A table of mean nearest-neighbour distance, minimum direct gap, ionisation energy and surface energy for films with (110) faces

We calculated the mean nearest-neighbour distance, minimum direct gap, ionisation energy and surface energy of 14 films with (110) faces using LDA as implemented in CP2K 2026.2. The table below collects the values.

```
crystal       crystal structure    film  mean nearest-neighbour distance (Å)  minimum direct gap (eV)  ionisation energy (eV)  surface energy (J/m²)
BP(110)             zinc blende   9.6 Å                               1.9105                    1.415                     5.7                  2.409
YPO4(110)              I4_1/amd   9.7 Å                               1.6581                    4.774                     7.7                  1.209
In2SbAs(110)              I-42d  13.4 Å                               2.6570                    0.520                     4.8                  0.579
AlAgSe2(110)              I-42d  10.4 Å                               2.4020                    1.734                     5.9                  0.484
MgO(110)            zinc blende   9.6 Å                               1.9292                    2.821                     5.5                  1.670
ZrO2(110)              I4_1/amd   4.2 Å                               1.9566                    2.700                     5.6                  2.029
ZnO(110)            zinc blende  11.3 Å                               1.9145                    1.089                     6.3                  1.233
InBi(110)           zinc blende   9.5 Å                               2.8650                    0.294                     4.4                  0.401
AlSb(110)           zinc blende   4.4 Å                               2.5850                    1.594                     5.3                  0.617
TiSnS4(110)                Imma   5.0 Å                               2.3248                    0.674                     6.1                  0.481
AlN(110)            zinc blende   4.7 Å                               1.8034                    2.048                     5.3                  2.713
BAs(110)            zinc blende   8.5 Å                               2.0131                    1.251                     5.3                  1.889
PbSnS2(110)              P4/mmm  11.8 Å                               2.6005                    0.915                     4.5                  0.263
TiO2(110)                rutile   9.7 Å                               1.8667                    1.387                     7.7                  1.117
```

Broadly, the crystals with the larger mean nearest-neighbour distances were those with the smaller minimum direct gaps. One exception was AlAgSe2(110) compared with ZnO(110). Its mean nearest-neighbour distance was larger, at 2.4020 Å versus 1.9145 Å, but its minimum direct gap, at 1.734 eV, was larger than the 1.089 eV of ZnO(110). Averaged over the 5 crystals that contain oxygen, the minimum direct gap came to 2.554 eV. For the others it was 1.161 eV.